The net spin moment per atom and Debye temperature shown here for 7 crystals of space group Pm-3m come from PBEsol calculations run in VASP 6.6.1.

```
crystal  net moment per atom (μB)  elastic Debye temperature (K)
EuB6                          1.0                            695
AlFe3C                        0.6                            615
InFe3C                        0.6                            525
Sr3VO4                        0.0                            478
Sr3NiO4                       0.2                            430
Ca3VSe4                       0.0                            339
CeIr3B                        0.0                            264
```

The Debye temperature ranges from 264 K for CeIr3B up to 695 K for EuB6. On the whole, a larger net spin moment per atom goes along with a higher Debye temperature in this table. Sr3NiO4 doesn't follow this tendency: its net spin moment per atom is larger than that of Sr3VO4 (0.2 μB against 0.0 μB), yet its Debye temperature is lower (430 K against 478 K).